10 films that contain cobalt were calculated with PBE in GPAW 26.7.0. The table gives their density of states near the Fermi level and maximum atomic spin moment.

```
crystal	crystal structure	film	DOS within 0.2 eV of the Fermi level (states/eV per atom)	max. spin moment of an atom (μB)
ScHfCo2(110)	Heusler	6.7 Å	0.8	0.140
CoRu4(10-10)	–	12 Å, Co at the surface	1.2	1.529
CoCu2(001)	I4/mmm	16.8 Å	0.9	1.619
Co4Rh(10-10)	–	11 Å, Rh at the surface	1.0	1.798
CoNiRu(11-20)	P3m1	6.5 Å	1.5	1.825
Co4Ir(100)	C2/m	10.9 Å	1.4	1.876
FeCoNi(11-20)	P3m1	10.0 Å	0.9	2.797
FeCo(010)	Cmmm	10.1 Å	0.9	2.834
Fe3CoNi2(010)	C2/m	3.6 Å	1.4	2.877
FeCoPd(100)	I4mm	5.8 Å	0.8	2.948
```

3 entries contain nickel. Their density of states near the Fermi level averages 1.3 states/eV per atom, compared with 1.0 states/eV per atom for the others. Density of states near the Fermi level and maximum atomic spin moment look unrelated across these entries.